**Crystals that contain cobalt: Fermi velocity, Debye temperature and elastic constant C13**

The table below lists the Fermi velocity, Debye temperature and elastic constant C13 of 7 crystals that contain cobalt. All values were calculated with PBEsol in the unnamed code.

| crystal | mean Fermi velocity (×10⁵ m/s) | elastic Debye temperature (K) | C13 (GPa) |
|---|---|---|---|
| CoCuSn2 (P-3m1) | 5.4 | 303 | 81.44 |
| CoCu2Ag (P-6m2) | 4.3 | 339 | 98.66 |
| Co2NiSn (P4/mmm) | 1.5 | 420 | 156.10 |
| Al2CoW (P4/mmm) | 4.1 | 418 | 167.78 |
| TaAlCoPt (P4mm) | 3.5 | 390 | 172.36 |
| TaAlCoRh (P4mm) | 4.3 | 423 | 173.31 |
| CoRuMo2 (P4/mmm) | 4.6 | 481 | 226.99 |

In these data the Debye temperature does not follow the Fermi velocity in any evident way. The highest Fermi velocity in this set belongs to CoCuSn2 (5.4 ×10⁵ m/s) and the lowest to Co2NiSn (1.5 ×10⁵ m/s).